Crystals that contain cadmium: calculated formation energy and density

Each of the 8 crystals that contain cadmium in the table was calculated with r2SCAN in the unnamed plane-wave code, and the columns give the resulting formation energy and density.

```
crystal      structure  formation energy (eV/atom)  density (g/cm³)
K4CdAs2           R-3m                      -0.555             2.58
K4Cd2CS2        P4/mmm                      -0.100             3.16
Al7Cd           P4/mmm                       0.090             3.71
K2ZnCdBi2        P-6m2                      -0.371             5.23
Zn2CdHg2Te5       Imm2                      -0.402             6.54
Zn3CdO4         P4/mmm                      -1.395             7.24
CdSnO3             R3c                      -1.629             7.48
AlCd2Cu5        I4/mmm                      -0.053             8.51
```

In this table, density and formation energy show no clear relation. Of all entries, Al7Cd has the highest formation energy, 0.090 eV/atom, and CdSnO3 the lowest, -1.629 eV/atom.